The following table collects the density, lattice parameter c and formation energy for 9 crystals of the WC type. Every entry comes from a calculation with SevenNet-l3i5 in SevenNet 0.13.0.

```
crystal  density (g/cm³)  c (Å)  formation energy (eV/atom)
TiAl                3.74  4.679                       -0.29
ScN                 4.16  2.827                       -1.47
AlAg                6.62  4.344                       -0.05
LuY                 7.01  5.578                        0.01
SnC                 7.19  3.089                        1.54
TbTe                7.96  4.062                       -1.33
MnNi                8.71  4.108                        0.06
MnCo                9.14  4.071                       -0.07
LiIr               12.14  4.409                       -0.26
```

If we sort the crystals by formation energy, the lattice parameter c values come out in no recognisable order.